Distance to the site's neighbours and change in volume per atom of point defects in crystals that contain phosphorus

The table below lists the distance to the site's neighbours and change in volume per atom of 7 point defects in crystals that contain phosphorus. All values were calculated with revTPSS in VASP 6.6.1.

```
crystal,crystal structure,defect,mean distance to neighbours (Å),change in volume (%)
Ga2PN,P3m1,"Ge-doped, cell of 36 atoms",2.354,0.4
WP,I4_1md,"Se-doped, cell of 36 atoms",2.526,0.8
BaCd2P2,P-3m1,"Si-doped, cell of 30 atoms",2.666,0.4
Al3Ga3AsP5,P1,"Pb-doped, cell of 36 atoms",2.699,2.5
Ga3In3Sb4P2,C222,"Sn-doped, cell of 24 atoms",2.816,0.8
CaCd2P2,P-3m1,"Sn-doped, cell of 30 atoms",2.921,2.1
Ga5Sb2As2P,Imm2,20% Pb,2.978,5.9
```

Crystals with a larger distance to the site's neighbours mostly have a larger change in volume per atom as well, although this is a tendency and not a strict rule. Si-doped BaCd2P2 departs from this tendency: its distance to the site's neighbours is larger than that of Se-doped WP (2.666 Å against 2.526 Å), yet its change in volume per atom is smaller (0.4 % against 0.8 %).